Table of density and volume per atom for crystals of space group Imm2

For 10 crystals of space group Imm2, the table gives the density and volume per atom as we calculate them with PBEsol, using the unnamed plane-wave code. The formula alone gives the mean atomic mass, so this column is not a calculated result.

```
crystal	density (g/cm³)	volume per atom (Å³)	mean atomic mass (u)
LiTi2O4	4.04	9.8	24
V4GeS8	4.11	16.6	41
KCaInWO6	5.96	13.2	47
BaS	3.37	41.7	85
GaSb	5.57	28.5	96
AuAs	9.56	23.6	136
Os2Ge	15.99	15.7	151
MoBi	8.42	30.1	152
PbTe2	7.38	34.7	154
Ir	22.56	14.1	192
```

Sorting the rows by density shows that the mean atomic mass mostly grows along with it, so a higher density tends to mean a higher mean atomic mass. The tendency does not hold for V4GeS8 and BaS. Although V4GeS8 has the higher density of the two, 4.11 g/cm³ against 3.37 g/cm³, its mean atomic mass of 41 u is lower than the 85 u of BaS.

The volume per atom of BaS is 41.7 Å³, while that of V4GeS8 is 16.6 Å³. This difference outweighs the heavier atoms of BaS and makes it the less dense crystal. Likewise, AuAs shows the higher density (9.56 g/cm³, compared with 7.38 g/cm³ for PbTe2), while its mean atomic mass is lower: 136 u against 154 u for PbTe2. Density divides mean atomic mass by volume per atom, and PbTe2 loses on volume: 34.7 Å³ against 23.6 Å³ for AuAs. That is why it is less dense despite its heavier atoms. The density is highest for Ir, at 22.56 g/cm³, and lowest for BaS, at 3.37 g/cm³.